Entropy at 298 K and elastic constant C33 computed for a set of crystals of space group P6_3/mmc that contain oxygen

The entropy at 298 K and elastic constant C33 of 7 crystals of space group P6_3/mmc that contain oxygen were computed at the PET-OMAD-S level with UPET. The table below collects the results. Mean atomic masses were taken from the formulas and did not come from the calculations.

```
crystal,entropy at 298 K (J/(K·mol of atoms)),C33 (GPa),mean atomic mass (u)
InCuO2,25,331.8,52.6
GaAgO2,23,418.6,52.4
GaInO3,19,269.9,46.5
YCuO2,24,284.6,46.1
GaCuO2,22,487.0,41.3
KNbO2,20,286.2,41.0
LiNbO2,15,254.5,33.0
```

Crystals with a higher mean atomic mass mostly had a higher entropy at 298 K as well. One exception was GaInO3: its mean atomic mass was higher than that of GaCuO2 (46.5 u against 41.3 u), yet its entropy at 298 K was lower (19 J/(K·mol of atoms) against 22 J/(K·mol of atoms)). GaInO3 and YCuO2 had nearly the same mean atomic mass (46.5 u and 46.1 u), but their entropy at 298 K differed clearly (19 J/(K·mol of atoms) against 24 J/(K·mol of atoms)). Averaged over the 3 crystals that contain copper, the entropy at 298 K was 24 J/(K·mol of atoms). For the remaining crystals the mean was 19 J/(K·mol of atoms). InCuO2 had the highest entropy at 298 K in the table (25 J/(K·mol of atoms)), and LiNbO2 had the lowest entropy at 298 K (15 J/(K·mol of atoms)).